# Computed density of states near the Fermi level and Fermi velocity for crystals that contain boron

Using SIESTA at the PBEsol level, I obtained the density of states near the Fermi level and Fermi velocity for 6 crystals that contain boron, as tabulated below. For the crystal structures, I relied on a prior relaxation performed with r2SCAN. The column of mean atomic masses reflects only the composition given by each formula, not the calculations.

```
crystal  structure  mean atomic mass (u)  DOS within 0.2 eV of the Fermi level (states/eV per atom)  mean Fermi velocity (×10⁵ m/s)
NbB2        P6/mmm                 38.18                                                      0.344                            8.16
VWB2          Amm2                 64.10                                                      0.444                            4.71
VMoB2         Amm2                 42.13                                                      0.459                            4.48
TiVB2         Amm2                 30.11                                                      0.469                            3.67
VCrB2         Amm2                 31.14                                                      0.554                            3.47
LaBC          I4mm                 53.91                                                      0.548                            2.73
```

VCrB2 shows the highest density of states near the Fermi level in the table, 0.554 states/eV per atom, while NbB2 shows the lowest, 0.344 states/eV per atom. I observe a tendency for the density of states near the Fermi level to decrease as the Fermi velocity increases, with some exceptions. Compare VCrB2 and LaBC. The Fermi velocity of VCrB2 is higher (3.47 ×10⁵ m/s against 2.73 ×10⁵ m/s), but its density of states near the Fermi level is higher (0.554 states/eV per atom against 0.548 states/eV per atom), contrary to the tendency. The series VCrB2 0.554 states/eV per atom, VMoB2 0.459 states/eV per atom, VWB2 0.444 states/eV per atom shows a steady decline in density of states near the Fermi level from one member to the next.